SIESTA was used with LDA to calculate minimum direct gap, effective hole mass and effective electron mass. The calculations cover 10 crystals that contain tin. The table below gives the results. Before these calculations, the structures had been relaxed with r2SCAN. The mean atomic mass is fixed by the composition. The calculations play no part in it.

\begin{tabular}{lrrrr}
\hline
crystal & mean atomic mass (u) & minimum direct gap (eV) & hole mass (mₑ) & electron mass (mₑ) \\
\hline
SnO2 (rutile) & 50.2 & 0.75 & 1.400 & 0.17 \\
SnC (P6\_3mc) & 65.4 & 1.14 & 0.249 & 0.10 \\
ZrSnO3 (P4mm) & 51.6 & 2.08 & 0.521 & 0.35 \\
Li2SnO3 (Cmc2\_1) & 30.1 & 2.16 & 1.265 & 0.45 \\
Mg2GeSnO4 (Cm) & 38.0 & 2.21 & 0.668 & 3.68 \\
TiSnPb2O6 (Fm-3m) & 67.7 & 2.54 & 0.782 & 0.29 \\
Si5SnC6 (R3) & 27.6 & 2.56 & 0.695 & 0.38 \\
Sn2Bi2O7 (Fd-3m) & 69.8 & 2.90 & 3.394 & 0.40 \\
SnSiO4 (C222\_1) & 35.1 & 2.95 & 3.345 & 0.54 \\
Mg2SnF6 (P-62m) & 31.3 & 4.14 & 2.931 & 0.60 \\
\hline
\end{tabular}

- The effective electron mass ranges from 0.10 mₑ for SnC to 3.68 mₑ for Mg2GeSnO4.
- In this table, a larger minimum direct gap tends to go with a larger effective electron mass. The tendency has exceptions.
- Sn2Bi2O7 and Mg2GeSnO4 are an example of an exception. Although the minimum direct gap of Sn2Bi2O7 is larger, at 2.90 eV against 2.21 eV, its effective electron mass is smaller, at 0.40 mₑ against 3.68 mₑ.